Density and formation energy for a set of crystals that contain aluminium

The table below lists the density and formation energy of 13 crystals that contain aluminium, as calculated with r2SCAN in the unnamed plane-wave code.

| crystal | density (g/cm³) | formation energy (eV/atom) |
|---|---|---|
| Al3BN4 (P-43m) | 3.33 | -1.310 |
| Ba3AlO5 (I4/mcm) | 5.66 | -2.831 |
| Al6Cu5Pt (Pmmm) | 7.06 | -0.340 |
| Al7Pb (R-3m) | 4.45 | 0.168 |
| AlGa2InAs4 (Cm) | 4.99 | -0.456 |
| AlGaBP3 (P3m1) | 3.17 | -0.338 |
| Ga3AlN4 (Cm) | 5.45 | -0.895 |
| ZnAlInO4 (Imma) | 5.82 | -2.255 |
| TiAl5 (C2/m) | 3.16 | -0.156 |
| AlGa2In2Sb5 (R3m) | 5.30 | -0.218 |
| AlCuPbAs2 (Pmmm) | 5.76 | 0.170 |
| Al2In3Sb5 (Imm2) | 5.11 | -0.250 |
| Sc3Al3Ga3In2BN12 (P3) | 4.84 | -1.022 |

The highest formation energy in the table belongs to AlCuPbAs2 (0.170 eV/atom), the lowest to Ba3AlO5 (-2.831 eV/atom). No consistent relation between the density and the formation energy can be seen in these data. Although the density of ZnAlInO4 (5.82 g/cm³) is close to that of AlCuPbAs2 (5.76 g/cm³), their formation energy values, -2.255 eV/atom and 0.170 eV/atom, are distinctly different.